Antimony-doped crystals and their calculated gap between filled and empty levels and maximum atomic spin moment

The table below collects the gap between filled and empty levels and maximum atomic spin moment of 8 antimony-doped crystals, all of which were calculated at the r2SCAN level with the unnamed plane-wave code. Structural relaxation preceded the calculations and was performed with PBE.

```
crystal        crystal structure                                                              defect  gap between filled and empty levels (eV)  max. spin moment of an atom (μB)
B2Te5                       I4/m                                          Sb-doped, cell of 28 atoms                                      0.02                               0.4
MgZnCd4Te6                    Cm                                          Sb-doped, cell of 36 atoms                                      0.62                               0.3
WSiO4                      I-4m2                                          Sb-doped, cell of 24 atoms                                      0.75                               0.3
HgS                       P3_221                                          Sb-doped, cell of 24 atoms                                      0.67                               0.3
CdSnF6                       R-3  Sb-doped, +3% biaxial strain in the (0001) plane, cell of 32 atoms                                      0.22                               0.2
TiSiO4                        P2                                          Sb-doped, cell of 36 atoms                                      1.08                               0.2
Mg2Zn3SnSe3S3               P31m                                          Sb-doped, cell of 36 atoms                                      0.23                               0.2
Si3Ge3N8                      Cc                                          Sb-doped, cell of 28 atoms                                      0.43                               0.1
```

At one end of the range of gaps between filled and empty levels stands Sb-doped TiSiO4 with 1.08 eV, at the other Sb-doped B2Te5 with 0.02 eV. Knowing the maximum atomic spin moment of a crystal in this set says little about its gap between filled and empty levels, since the two vary without any evident pattern.